For 10 crystals of space group P3m1, the band gaps were calculated in CP2K with LDA. The results are tabulated here. The structures used here were first relaxed with r2SCAN. Mean atomic mass is taken from the formula, not from the calculations.

```
crystal     band gap (eV)  mean atomic mass (u)
TiSi3C4              0.98                 22.52
ScAlN2               3.09                 24.99
Sc5Al3N8             1.30                 26.11
B6As3P2N             0.00                 30.47
ZrSiC2               0.27                 35.83
GaIn5N6              0.00                 60.66
GaIn5P6              0.25                 69.14
GaIn5As6             0.00                 91.11
MgHg7Se2S6           0.00                111.17
GaIn5Sb6             0.00                114.53
```

Where the mean atomic mass is higher, the band gap is usually smaller. GaIn5P6 has a higher mean atomic mass than B6As3P2N (69.14 u against 30.47 u). Its band gap is nevertheless larger: 0.25 eV against 0.00 eV. Mean band gap: 0.06 eV for the 4 crystals that contain indium, 0.94 eV for the rest.

Band gaps calculated with LDA are usually smaller than measured ones.